What follows is a table of band gap and formation energy for 19 crystals that contain chlorine, computed with CP2K at the LDA level. The mean atomic mass is included for reference and comes from the formula, not from the calculations.

```
crystal,structure,band gap (eV),mean atomic mass (u),formation energy (eV/atom)
Sb2PCl,P3m1,0.000,77.5,-0.142
Rb2ScTlCl6,Fm-3m,2.953,63.3,-2.047
CsICl2,R-3m,1.886,82.7,-1.442
VInN2Cl2,Cm,1.262,44.1,-0.826
MgCuPCl,R3m,0.000,38.6,-0.672
CdBiClO2,P2_1/m,2.873,77.8,-1.288
NaCl,Cmcm,4.363,29.2,-1.942
Rb2Ca2BrCl5,Cmmm,4.527,50.8,-2.439
Mg2PCl,P-6m2,0.710,28.8,-0.956
Tl3Br2Cl,P-6m2,1.542,134.7,-1.021
MgCdCl4,C2/m,3.591,46.4,-1.634
Rb2SnCl6,Fm-3m,2.022,55.8,-1.713
Cs2Al2Br3Cl3,Fmm2,1.182,66.6,-1.688
ZnSeCl,P2_1/m,0.000,59.9,-0.784
Bi4NClO4,C2/m,0.450,94.9,-0.822
Mg2ZnCl6,C2/m,4.426,36.3,-1.785
Ni2NCl,P-4m2,0.000,41.7,-0.114
Cs2ScTlCl6,Fm-3m,3.055,72.8,-2.127
ZrMoPCl,Pmm2,0.000,63.4,-0.838
```

The mean band gap is 0.177 eV among the 4 crystals that contain phosphorus and 2.275 eV among the rest. In general, the band gap runs against the formation energy: where the formation energy is higher, the band gap is usually smaller. An example that runs the other way is CdBiClO2, whose formation energy of -1.288 eV/atom is higher than the -1.688 eV/atom of Cs2Al2Br3Cl3, while its band gap, 2.873 eV, is larger than the 1.182 eV found for Cs2Al2Br3Cl3.